The table lists the bulk modulus and transverse speed of sound of 8 crystals of space group Pmm2, which I calculated with PET-OMat-S in UPET 0.3.1. The mean atomic mass is not a calculated result but follows from the formula.

| crystal | bulk modulus (GPa) | mean atomic mass (u) | transverse speed of sound (km/s) |
|---|---|---|---|
| CaCdSeS | 41 | 65.88 | 1.53 |
| Ga2InAuSb4 | 43 | 117.28 | 1.43 |
| AlTlAsP | 57 | 84.31 | 2.33 |
| CuAg5Sn2 | 74 | 105.04 | 1.14 |
| ErZrHf2 | 82 | 153.87 | 2.31 |
| Co3Ag3Sn2 | 85 | 92.23 | 1.58 |
| Nb3Co2NiRu6 | 239 | 88.47 | 3.19 |
| WMoSiC | 242 | 79.97 | 3.11 |

- Of all entries, Nb3Co2NiRu6 shows the highest transverse speed of sound, at 3.19 km/s, while the lowest transverse speed of sound belongs to CuAg5Sn2, at 1.14 km/s.
- In general, where the transverse speed of sound is higher, the bulk modulus tends to be higher too.
- One exception is CaCdSeS: its transverse speed of sound is higher than that of CuAg5Sn2 (1.53 km/s against 1.14 km/s), yet its bulk modulus is lower (41 GPa against 74 GPa).

Some of these crystals exist only on paper, and calculations like these do not tell whether all of them can be made.